Below are the densities of states near the Fermi level of 6 crystals of space group P6_3/mmc. The values are results of TPSS calculations carried out with Quantum ESPRESSO. Structural relaxation had been carried out beforehand with r2SCAN. The column of mean atomic mass is derived from the formula of each crystal rather than calculated.

| crystal | mean atomic mass (u) | DOS within 0.2 eV of the Fermi level (states/eV per atom) |
|---|---|---|
| Pd | 106.42 | 2.222 |
| Cr3Pt | 87.77 | 1.034 |
| Cu | 63.55 | 0.305 |
| ReB2 | 69.28 | 0.216 |
| Ru2B3 | 46.91 | 0.205 |
| Li2AgP | 38.18 | 0.070 |

The density of states near the Fermi level ranges from 0.070 states/eV per atom for Li2AgP to 2.222 states/eV per atom for Pd. A higher mean atomic mass usually goes together with a higher density of states near the Fermi level in this table. ReB2 has a higher mean atomic mass than Cu (69.28 u against 63.55 u), but its density of states near the Fermi level is lower (0.216 states/eV per atom against 0.305 states/eV per atom).